Results for crystals that contain titanium: formation energy, density and mean nearest-neighbour distance

The table covers 11 crystals that contain titanium. Their formation energy, density and mean nearest-neighbour distance were obtained from calculations with SevenNet-l3i5 in SevenNet 0.13.0.

| crystal | structure | formation energy (eV/atom) | density (g/cm³) | mean nearest-neighbour distance (Å) |
|---|---|---|---|---|
| Zr2TiO6 | C222 | −3.070 | 2.49 | 1.893 |
| TiGa3O6 | R3 | −2.035 | 5.66 | 1.961 |
| KScTi2O6 | Amm2 | −2.887 | 3.71 | 1.971 |
| Hf3TiO8 | P-43m | −3.382 | 9.05 | 1.999 |
| Zr2HfTiO8 | P1 | −3.298 | 6.35 | 2.018 |
| TiPbSO2 | Pmm2 | −1.785 | 6.33 | 2.118 |
| TiWCN | P4/mmm | −0.663 | 10.68 | 2.123 |
| HfTiN2 | Pmmn | −1.763 | 9.83 | 2.198 |
| RbTiCuN2 | P-4m2 | −0.475 | 4.24 | 2.230 |
| TiAl3 | I4/mmm | −0.433 | 3.36 | 2.714 |
| TiAl2Ag | P3m1 | −0.105 | 5.11 | 2.813 |

Of all entries, the mean nearest-neighbour distance is largest for TiAl2Ag, at 2.813 Å, and smallest for Zr2TiO6, at 1.893 Å. Across the table, formation energy and mean nearest-neighbour distance largely rise together. TiGa3O6 and Zr2HfTiO8 do not follow this: TiGa3O6 has the higher formation energy (−2.035 eV/atom against −3.298 eV/atom), but its mean nearest-neighbour distance is smaller (1.961 Å against 2.018 Å). A further exception: Zr2TiO6 has the higher formation energy (−3.070 eV/atom against −3.382 eV/atom for Hf3TiO8), yet its mean nearest-neighbour distance is smaller (1.893 Å against 1.999 Å).